Recorded below are the mean nearest-neighbour distance and surface energy of 12 films that contain oxygen. Every value was calculated with r2SCAN using VASP 6.6.1.

| crystal | crystal structure | film | mean nearest-neighbour distance (Å) | surface energy (J/m²) |
|---|---|---|---|---|
| ZnO(110) | rock salt | 7.6 Å | 2.061 | 1.806 |
| SiGeO4(001) | P2/c | 7.0 Å | 1.699 | 1.795 |
| GeO2(001) | P4_12_12 | 7.2 Å | 1.710 | 1.689 |
| LiInO2(110) | I4_1/amd | 9.2 Å | 1.998 | 1.633 |
| HfSiO4(110) | I4_1/amd | 7.0 Å | 1.715 | 1.533 |
| AlInO3(11-20) | R3m | 11.4 Å | 1.895 | 1.449 |
| Au2O3(010) | Fdd2 | 6.4 Å | 1.970 | 1.406 |
| HfO2(001) | Pnma | 9.8 Å | 2.041 | 1.228 |
| HfTiO4(100) | I-4m2 | 3.9 Å | 1.894 | 0.841 |
| Ba2IrO4(001) | I4/mmm | 19.8 Å | 2.226 | 0.488 |
| CdSeO4(100) | Pmn2_1 | 9.9 Å | 1.752 | 0.446 |
| KBrO3(11-20) | R3m | 5.9 Å | 1.880 | 0.194 |

No clear relation between the surface energy and the mean nearest-neighbour distance appears in this table. The surface energy ranges from 0.194 J/m² for KBrO3(11-20) to 1.806 J/m² for ZnO(110).